Longitudinal speed of sound, shear modulus and bulk modulus of crystals of space group Cm

Below are longitudinal speed of sound, shear modulus and bulk modulus of 11 crystals of space group Cm. We calculated them with UPET 0.3.1 at the PET-OMat-S level.

| crystal | longitudinal speed of sound (km/s) | shear modulus (GPa) | bulk modulus (GPa) |
|---|---|---|---|
| YSc2AlN4 | 8.294 | 113 | 167.42 |
| Co2Ni | 5.772 | 96 | 174.09 |
| Ga4In2AsN5 | 5.685 | 60 | 116.77 |
| AlGa3InAs4P | 4.812 | 36 | 60.50 |
| AlCuAg2 | 4.218 | 32 | 103.02 |
| Al3GaIn2Sb2As4 | 4.480 | 30 | 52.89 |
| Zn4CdTe2Se2S | 3.909 | 23 | 48.58 |
| MnCdO2 | 4.897 | 23 | 97.34 |
| In6Sb5As | 3.454 | 18 | 39.75 |
| Cd12TeSe9S2 | 3.535 | 15 | 44.92 |
| Ca4I5Br3 | 2.321 | 7 | 10.10 |

The longitudinal speed of sound tends to follow the bulk modulus. Higher values of one mostly come with higher values of the other. AlCuAg2 and AlGa3InAs4P go against this tendency. AlCuAg2 has the higher bulk modulus (103.02 GPa against 60.50 GPa), but its longitudinal speed of sound is lower (4.218 km/s against 4.812 km/s). Of all entries, YSc2AlN4 has the highest longitudinal speed of sound, 8.294 km/s. Ca4I5Br3 has the lowest one, 2.321 km/s.